The table below lists substitution energy and maximum atomic spin moment for 11 bismuth-doped crystals. All values were calculated at the r2SCAN level with the unnamed plane-wave code.

| crystal | crystal structure | defect | substitution energy (eV) | max. spin moment of an atom (μB) |
|---|---|---|---|---|
| CaF2 | fluorite | Bi-doped, cell of 24 atoms | 8.7 | 0.321 |
| MgVO3 | Cmcm | Bi-doped, cell of 40 atoms | 5.2 | 0.809 |
| Sc2S3 | Fddd | Bi-doped, cell of 40 atoms | 4.1 | 0.352 |
| In2Ge2O7 | C2/m | Bi-doped, cell of 33 atoms | 4.1 | 0.255 |
| Mg2GeO4 | spinel | Bi-doped, cell of 56 atoms | 3.5 | 0.181 |
| MnS | I-4m2 | Bi-doped, cell of 32 atoms | 3.4 | 4.129 |
| Cu2ZnSnS4 | I-4 | Bi-doped, cell of 40 atoms | 3.3 | 0.085 |
| MnCd3Te4 | Pmm2 | Bi-doped, cell of 32 atoms | 2.0 | 4.396 |
| SbS2 | – | Bi-doped, sheet, cell of 30 atoms | 1.7 | 0.233 |
| Ga2TeS2 | I4_1md | Bi-doped, cell of 40 atoms | 1.2 | 0.364 |
| MgRhF6 | R-3 | Bi-doped, cell of 32 atoms | −1.8 | 0.630 |

Of the crystals listed, Bi-doped CaF2 has the highest substitution energy, at 8.7 eV, and Bi-doped MgRhF6 the lowest, at −1.8 eV. Sorting the crystals by maximum atomic spin moment gives no systematic ordering of the substitution energy. Only neutral defects are considered. Atoms are exchanged with the pure elements.